The table below gives calculated c-axis thermal expansion coefficient at 300 K, Debye temperature, elastic constant C44 and bulk modulus for 14 crystals that contain tin, obtained with PET-OMAD-S as implemented in UPET.

<table>
<tr><th>crystal</th><th>structure</th><th>c-axis thermal expansion coefficient at 300 K (×10⁻⁶/K)</th><th>elastic Debye temperature (K)</th><th>C44 (GPa)</th><th>bulk modulus (GPa)</th></tr>
<tr><td>SnTe</td><td>R3m</td><td>16</td><td>191</td><td>42.94</td><td>43.40</td></tr>
<tr><td>Si5Sn</td><td>P3m1</td><td>0</td><td>405</td><td>32.63</td><td>75.46</td></tr>
<tr><td>SrGaSnH</td><td>P3m1</td><td>25</td><td>269</td><td>30.50</td><td>41.98</td></tr>
<tr><td>Si3Sn</td><td>R3m</td><td>6</td><td>359</td><td>30.28</td><td>69.59</td></tr>
<tr><td>Si3Sn</td><td>P3m1</td><td>-3</td><td>367</td><td>30.23</td><td>70.72</td></tr>
<tr><td>SnO2</td><td>I4_1/amd</td><td>16</td><td>380</td><td>29.02</td><td>151.12</td></tr>
<tr><td>AuSn</td><td>NiAs type</td><td>24</td><td>177</td><td>26.37</td><td>84.61</td></tr>
<tr><td>Cd3SnS4</td><td>P4/mmm</td><td>18</td><td>280</td><td>25.00</td><td>71.81</td></tr>
<tr><td>NaSnN</td><td>P6_3mc</td><td>31</td><td>363</td><td>22.20</td><td>56.49</td></tr>
<tr><td>Cd3SnSe4</td><td>P4/mmm</td><td>18</td><td>233</td><td>20.41</td><td>63.71</td></tr>
<tr><td>Cd3SnTe4</td><td>P4/mmm</td><td>20</td><td>193</td><td>15.34</td><td>48.98</td></tr>
<tr><td>KSnBi</td><td>P6_3mc</td><td>54</td><td>141</td><td>12.16</td><td>19.67</td></tr>
<tr><td>Rb2HgSnTe4</td><td>I-42m</td><td>45</td><td>122</td><td>6.16</td><td>16.06</td></tr>
<tr><td>K2HgSnTe4</td><td>I-42m</td><td>31</td><td>128</td><td>4.61</td><td>18.90</td></tr>
</table>

KSnBi has the largest c-axis thermal expansion coefficient at 300 K of all entries, at 54 ×10⁻⁶/K. At the other end is Si3Sn (P3m1), with -3 ×10⁻⁶/K. There is a broad tendency for a larger c-axis thermal expansion coefficient at 300 K to go with a lower elastic constant C44. One counter-example is SnTe, whose c-axis thermal expansion coefficient at 300 K of 16 ×10⁻⁶/K is larger than the -3 ×10⁻⁶/K of Si3Sn (P3m1). Even so, its elastic constant C44 is higher, at 42.94 GPa compared with 30.23 GPa. Splitting the table, the 3 crystals that contain silicon average 1 ×10⁻⁶/K in c-axis thermal expansion coefficient at 300 K, and the remainder 27 ×10⁻⁶/K.

These calculations do not show whether all of these crystals can be made, and some of them exist only on paper.